## Calculated volume per atom and density of crystals of four elements

The table lists the volume per atom and density of 19 crystals of four elements, calculated with PBEsol in GPAW 26.7.0.

| crystal | volume per atom (Å³) | density (g/cm³) |
|---|---|---|
| K3Na3Li6As4 (Cm) | 25.86 | 2.1 |
| Na2AlBC2 (P-6m2) | 12.47 | 2.4 |
| CsRbGe2Br6 (Pm) | 35.47 | 3.9 |
| Si4GeSnC4 (P3m1) | 13.13 | 4.4 |
| YScAl2O6 (Imm2) | 9.83 | 4.8 |
| BSbAsP (R3m) | 20.31 | 4.9 |
| KYCdAs2 (Cmc2_1) | 25.95 | 5.0 |
| TiNbAlC (P6_3mc) | 13.91 | 5.4 |
| AlIn3Sb2As2 (C2) | 29.57 | 5.4 |
| In2Cd3SnO8 (Cm) | 14.12 | 6.8 |
| Sc3CdAg2Sn3 (Amm2) | 21.05 | 7.2 |
| ZrV2IrSi4 (Pm) | 14.26 | 7.2 |
| ZnPb3Te3Se (P4/mmm) | 29.51 | 8.1 |
| Zr3CuPd3Si2 (P-62m) | 16.05 | 8.2 |
| VW2Si3Ge3 (Cm) | 13.95 | 9.5 |
| CoNiPt2Si4 (Pm) | 13.30 | 9.7 |
| Ru3Mo3SiGe2 (P-6) | 14.35 | 9.8 |
| TaAlCoRu (P4mm) | 13.68 | 11.2 |
| TiCoCuPt (P4mm) | 13.02 | 11.6 |

The largest volume per atom belongs to CsRbGe2Br6 (35.47 Å³), the smallest volume per atom to YScAl2O6 (9.83 Å³). Across these crystals, density and volume per atom vary without a clear connection. Mean atomic mass in u, divided by volume per atom in Å³ and multiplied by 1.6605, gives the density in g/cm³. Whether each of these crystals can be made is not settled by such calculations, and some are known only on paper.